For 10 single layers, the table gives the band gap and electron affinity as calculated with PBEsol+D3(BJ) in VASP.

| crystal | band gap (eV) | electron affinity (eV) |
|---|---|---|
| SnS2 | 1.53 | 5.154 |
| Bi2Te3 | 1.05 | 4.257 |
| CdCl2 | 4.00 | 3.876 |
| GaTe | 1.54 | 3.797 |
| AlInSe2 | 1.56 | 3.746 |
| GaSe | 2.14 | 3.704 |
| MgAl2H8 | 4.58 | 3.160 |
| Na2O | 0.97 | 1.520 |
| Rb2O | 0.39 | 1.124 |
| LiHO | 3.97 | 1.088 |

In this set, the band gap does not follow the electron affinity in any clear way. Among these crystals, MgAl2H8 has the largest band gap, at 4.58 eV, and Rb2O the smallest band gap, at 0.39 eV.